Calculations with PBE in Quantum ESPRESSO 7.5 supply the band gap and volume per atom of the 11 crystals of space group R-3m that contain bismuth shown below. The mean atomic mass is not a result of the calculations. It follows directly from the chemical formula.

```json
[
  {"crystal": "KBiO2", "band gap (eV)": 0.954, "volume per atom (Å³)": 17.9, "mean atomic mass (u)": 70},
  {"crystal": "AlInBi2", "band gap (eV)": 0.000, "volume per atom (Å³)": 29.2, "mean atomic mass (u)": 140},
  {"crystal": "GaBi", "band gap (eV)": 0.000, "volume per atom (Å³)": 26.9, "mean atomic mass (u)": 139},
  {"crystal": "RbBiO2", "band gap (eV)": 0.861, "volume per atom (Å³)": 19.1, "mean atomic mass (u)": 82},
  {"crystal": "RbBiSe2", "band gap (eV)": 1.067, "volume per atom (Å³)": 33.1, "mean atomic mass (u)": 113},
  {"crystal": "Bi4Te3", "band gap (eV)": 0.000, "volume per atom (Å³)": 35.7, "mean atomic mass (u)": 174},
  {"crystal": "Sn4Bi3SbO14", "band gap (eV)": 2.255, "volume per atom (Å³)": 14.0, "mean atomic mass (u)": 66},
  {"crystal": "Bi", "band gap (eV)": 0.000, "volume per atom (Å³)": 36.8, "mean atomic mass (u)": 209},
  {"crystal": "CsBiO2", "band gap (eV)": 0.803, "volume per atom (Å³)": 20.6, "mean atomic mass (u)": 93},
  {"crystal": "NaBiSe2", "band gap (eV)": 1.084, "volume per atom (Å³)": 27.6, "mean atomic mass (u)": 97},
  {"crystal": "NaBiS2", "band gap (eV)": 1.447, "volume per atom (Å³)": 24.5, "mean atomic mass (u)": 74}
]
```

At the upper end of the range in volume per atom stands Bi, with 36.8 Å³. At the lower end stands Sn4Bi3SbO14, with 14.0 Å³. As a rule, the volume per atom and the mean atomic mass rise together in this table, although individual crystals may depart from this. The tendency does not hold for RbBiSe2 and AlInBi2. With a volume per atom of 33.1 Å³, RbBiSe2 lies above AlInBi2 at 29.2 Å³, yet the mean atomic mass of RbBiSe2 is lower, with 113 u against 140 u. Of the crystals listed, 4 contain oxygen. Their mean volume per atom is 17.9 Å³, compared with 30.5 Å³ for the others. The series KBiO2 17.9 Å³, RbBiO2 19.1 Å³, CsBiO2 20.6 Å³ differs in one element only, taken successively down a group, and the volume per atom grows with each step.

With PBE, calculated band gaps generally fall below those found by measurement.